Crystals that contain aluminium: density, formation energy and mean nearest-neighbour distance

This data set holds 13 crystals that contain aluminium with their density, formation energy and mean nearest-neighbour distance, all calculated with PBEsol using VASP.

| crystal | structure | density (g/cm³) | formation energy (eV/atom) | mean nearest-neighbour distance (Å) |
|---|---|---|---|---|
| AlIn3Sb4 | Pm-3m | 6.7 | 0.0395 | 2.9807 |
| AlCoPtRu2 | I4mm | 12.2 | −0.1108 | 2.5751 |
| Ta3Al5 | P4/mmm | 8.8 | −0.2279 | 2.7870 |
| AlIn3As4 | R3m | 5.2 | −0.2365 | 2.5646 |
| Al4SbAsP2 | Pm | 3.3 | −0.3649 | 2.4194 |
| YAlInAs3 | I4mm | 5.8 | −0.5131 | 2.6906 |
| Al4RuOs | C2/m | 8.0 | −0.6073 | 2.5882 |
| AlPd3 | Cu3Au type | 10.1 | −0.6292 | 2.7212 |
| AlPt3 | Cu3Au type | 17.5 | −0.7104 | 2.7384 |
| V3Al3N8 | P-6 | 3.3 | −0.9613 | 1.7761 |
| NbAlPb2O6 | Amm2 | 8.6 | −2.2490 | 2.0440 |
| LiAlO2 | Pna2_1 | 2.7 | −2.8008 | 1.8196 |
| LiAlF4 | P-43m | 2.6 | −3.2630 | 1.7280 |

In most pairs of crystals, the one with the larger mean nearest-neighbour distance also had the higher formation energy. An example that did not follow was AlPt3 against AlIn3As4. The mean nearest-neighbour distance was 2.7384 Å for AlPt3 and 2.5646 Å for AlIn3As4, yet the formation energy of AlPt3 (−0.7104 eV/atom) was lower than that of AlIn3As4 (−0.2365 eV/atom). Likewise, AlPd3 had a larger mean nearest-neighbour distance than AlCoPtRu2, 2.7212 Å compared with 2.5751 Å. Its formation energy, at −0.6292 eV/atom, was nevertheless lower than the −0.1108 eV/atom recorded for AlCoPtRu2. The formation energy was highest for AlIn3Sb4 and lowest for LiAlF4, with values of 0.0395 eV/atom and −3.2630 eV/atom. The 3 crystals that contain indium averaged −0.2367 eV/atom in formation energy, while all other crystals averaged −1.1925 eV/atom.